## Crystals of space group P-3m1 that contain nitrogen: formation energy, Poisson's ratio and transverse speed of sound

These are my PET-OMat-S results from UPET for 11 crystals of space group P-3m1 that contain nitrogen, listing the formation energy, Poisson's ratio and transverse speed of sound of each.

```
crystal    formation energy (eV/atom)  Poisson's ratio  transverse speed of sound (km/s)
ScIn2N3                        -0.465           0.2645                             3.702
VWN2                           -0.713           0.2278                             4.498
HfTiNbN3                       -1.511           0.2895                             3.772
Hf2Ti4CN                       -0.698           0.3350                             2.418
Ti4NbCrN6                      -1.417           0.2748                             4.740
Zr4NbCrN6                      -1.432           0.2756                             4.195
Hf4NbCrN6                      -1.448           0.2791                             3.333
ZrSi2N3                        -0.575           0.2434                             4.984
Nb2SiN3                        -0.681           0.2715                             4.616
TiMoN2                         -1.009           0.2464                             5.033
ScInN2                         -0.841           0.3143                             3.322
```

The transverse speed of sound ranges from 2.418 km/s for Hf2Ti4CN up to 5.033 km/s for TiMoN2. I see a tendency for a higher Poisson's ratio to come with a lower transverse speed of sound, with a few entries that don't follow it. I'd point to Ti4NbCrN6 and ScIn2N3 as one exception. The Poisson's ratio is 0.2748 for Ti4NbCrN6 and 0.2645 for ScIn2N3, while the transverse speed of sound is 4.740 km/s for Ti4NbCrN6 and 3.702 km/s for ScIn2N3, so the transverse speed of sound of Ti4NbCrN6 is higher despite its higher Poisson's ratio. The transverse speed of sound drops steadily along Ti4NbCrN6 4.740 km/s, Zr4NbCrN6 4.195 km/s, Hf4NbCrN6 3.333 km/s, where the only change is one element moving down the group. The mean transverse speed of sound is 3.174 km/s among the 3 crystals that contain hafnium, against 4.386 km/s among those that don't.